Table of films that contain carbon with mean nearest-neighbour distance and surface energy

The table lists mean nearest-neighbour distance and surface energy for 11 films that contain carbon. I calculated all values with PET-OMAD-S in UPET 0.3.1.

```
crystal         crystal structure    film  mean nearest-neighbour distance (Å)  surface energy (J/m²)
Li2CO3(001)                  C2/c   8.4 Å                                 1.48                   0.20
LiC(100)                     Immm   9.1 Å                                 1.71                   0.55
WSiC2(11-20)                 P3m1   9.3 Å                                 1.89                   2.10
ZrTiC2(010)                  Pmmn   7.2 Å                                 1.95                   2.68
Si5Ge2C3(100)                  C2  11.4 Å                                 2.00                   1.84
TiMoC(100)                  I-4m2   6.4 Å                                 2.03                   2.24
ZnGeSeC(11-20)                R3m   7.1 Å                                 2.05                   0.67
TiTaC(110)                   Imma   8.7 Å                                 2.10                   2.34
TaNbC(11-20)                 P3m1   6.3 Å                                 2.10                   3.38
Ta2C(11-20)             CdI2 type   7.7 Å                                 2.12                   3.59
TaNbC2(11-20)                R-3m   7.9 Å                                 2.14                   3.35
```

Where the mean nearest-neighbour distance is larger, the surface energy is mostly higher as well. ZnGeSeC(11-20) and ZrTiC2(010) go against this. ZnGeSeC(11-20) has the larger mean nearest-neighbour distance (2.05 Å against 1.95 Å), yet its surface energy is lower: 0.67 J/m² against 2.68 J/m². For TiMoC(100) and ZnGeSeC(11-20) the mean nearest-neighbour distance is almost equal (2.03 Å, 2.05 Å). Their surface energies differ clearly, 2.24 J/m² and 0.67 J/m². Ta2C(11-20) has the highest surface energy in the table, 3.59 J/m². Li2CO3(001) has the lowest, 0.20 J/m². Averaged over the 4 crystals that contain tantalum, the surface energy is 3.17 J/m². For the others it is 1.47 J/m².